## A look at mean nearest-neighbour distance, density of states near the Fermi level and formation energy in crystals that contain bismuth

None of the numbers below were measured. The mean nearest-neighbour distance, density of states near the Fermi level and formation energy of these 10 crystals that contain bismuth were calculated with r2SCAN in VASP 6.6.1.

```
crystal    structure  mean nearest-neighbour distance (Å)  DOS within 0.2 eV of the Fermi level (states/eV per atom)  formation energy (eV/atom)
TiBiO3          R-3c                                 2.10                                                      0.388                       -2.21
Mg2Bi         P6/mmm                                 3.10                                                      0.468                        0.11
Cu3Sn2Bi3       P4mm                                 2.94                                                      0.456                        0.31
SrBi2Se6       P-31m                                 2.73                                                      0.476                       -0.48
BaRh2Bi2      I4/mmm                                 2.88                                                      0.953                       -0.47
Cr2TlBiO6       Pmm2                                 1.97                                                      0.338                       -1.64
LiBi          P4/mmm                                 3.17                                                      0.310                       -0.41
AuBiSe2         R-3m                                 2.86                                                      0.204                       -0.13
Cd4Bi2O       I4/mmm                                 2.51                                                      0.262                       -0.20
GaBi            R-3m                                 3.23                                                      0.533                        0.29
```

Cu3Sn2Bi3 has the highest formation energy in the table, at 0.31 eV/atom, and TiBiO3 the lowest, at -2.21 eV/atom. Crystals with a larger mean nearest-neighbour distance tend to have a higher formation energy as well, though not in every case.

The trend does not hold for BaRh2Bi2 and Cd4Bi2O. With 2.88 Å against 2.51 Å, BaRh2Bi2 is the one whose mean nearest-neighbour distance is larger, but its formation energy is lower (-0.47 eV/atom against -0.20 eV/atom). LiBi and Cu3Sn2Bi3 break the pattern too: LiBi has the larger mean nearest-neighbour distance (3.17 Å against 2.94 Å), yet its formation energy is lower than that of Cu3Sn2Bi3 (-0.41 eV/atom against 0.31 eV/atom). Among the 3 crystals that contain oxygen, the mean formation energy is -1.35 eV/atom. The remaining crystals average -0.11 eV/atom.